Data on volume per atom and density for crystals that contain tellurium

Using VASP at the PBEsol level, we calculated the volume per atom and density of 10 crystals that contain tellurium. The table summarizes the results. Mean atomic masses follow from the composition and are not outputs of the calculations.

```
crystal           volume per atom (Å³)  mean atomic mass (u)  density (g/cm³)
PbTe (P6_3/mmc)                   41.5                 167.4             6.70
BaTe (NiAs type)                  42.9                 132.5             5.13
La3Te4 (I-43d)                    30.8                 132.4             7.13
GeSb2Te4 (P2/m)                   30.5                 118.1             6.44
MoTe2 (P2_1/m)                    24.7                 117.0             7.87
MoTe2 (fluorite)                  23.5                 117.0             8.28
TiTe2 (P4/mmm)                    29.1                 101.0             5.77
CuTe (Pmmn)                       22.2                  95.6             7.16
Zr2TeS (R-3m)                     20.7                  85.5             6.86
NaScTe2 (P1)                      26.4                  80.8             5.08
```

The volume per atom spans from 20.7 Å³ for Zr2TeS to 42.9 Å³ for BaTe. In most cases, the mean atomic mass is higher where the volume per atom is larger. Compared with MoTe2 (fluorite), NaScTe2 has a larger volume per atom, 26.4 Å³ against 23.5 Å³, and nevertheless a lower mean atomic mass, 80.8 u against 117.0 u.